### Calculated band gap and ionisation energy for films that contain zinc

This table holds band gap and ionisation energy for 8 films that contain zinc. The values come from LDA calculations in CP2K. Structure relaxation was done separately, with r2SCAN.

| crystal | crystal structure | film | band gap (eV) | ionisation energy (eV) |
|---|---|---|---|---|
| ZnHg4Te5(11-20) | R3m | 9.1 Å | 0.94 | 5.18 |
| ZnO(110) | zinc blende | 11.3 Å | 1.06 | 6.29 |
| MnZnS2(11-20) | P3m1 | 3.8 Å | 1.02 | 5.33 |
| La2ZnNiO6(11-20) | R-3 | 11.0 Å | 0.49 | 6.37 |
| ZnCd2Se2S(100) | I-4m2 | 6.3 Å | 1.50 | 5.74 |
| MgZn2Se3(11-20) | P3m1 | 8.1 Å | 2.01 | 5.91 |
| CaZn2Sb2(10-11) | P-3m1 | 6.8 Å | 0.52 | 4.40 |
| ZnS(110) | zinc blende | 7.6 Å | 2.36 | 6.10 |

Across these entries, band gap and ionisation energy vary without a clear connection. La2ZnNiO6(11-20) has the highest ionisation energy in the table (6.37 eV), and CaZn2Sb2(10-11) has the lowest (4.40 eV).